**Table of outward shift of the neighbours and maximum shift of a host atom for point defects in crystals that contain lanthanum**

This table holds calculated outward shift of the neighbours and maximum shift of a host atom for 10 point defects in crystals that contain lanthanum. The method is PET-OMat-S, the program UPET.

| crystal | crystal structure | defect | mean outward shift of neighbours (Å) | max. shift of a host atom (Å) |
|---|---|---|---|---|
| LaTlHg2 | Heusler | Tl-on-La antisite, cell of 32 atoms | -0.07 | 0.074 |
| LaMgGa | P-62m | Mg-on-La antisite, cell of 27 atoms | -0.04 | 0.100 |
| LaSbTe | P4/nmm | Te vacancy, cell of 23 atoms | 0.11 | 0.125 |
| LaAl4Co | Pmma | Al-on-Co antisite, cell of 24 atoms | 0.12 | 0.199 |
| LaYAl2O6 | R32 | Y vacancy, cell of 39 atoms | 0.24 | 0.244 |
| LiLa2FeO6 | R-3 | La vacancy, cell of 39 atoms | 0.17 | 0.285 |
| LaMnSi | P4/nmm | Mn vacancy, cell of 23 atoms | -0.26 | 0.374 |
| La2AlFeO6 | R-3 | Fe-on-La antisite, cell of 40 atoms | -0.37 | 0.378 |
| LaGd3O6 | Pm | Gd vacancy (site 2 of 3), cell of 29 atoms | 0.27 | 0.503 |
| LaTi3Si4 | Pm | Si vacancy (site 2 of 4), cell of 31 atoms | -0.07 | 0.686 |

In this table, maximum shift of a host atom and outward shift of the neighbours show no clear relation. The outward shift of the neighbours is largest for the Gd vacancy in LaGd3O6 and smallest for the Fe-on-La antisite in La2AlFeO6, at 0.27 Å and -0.37 Å.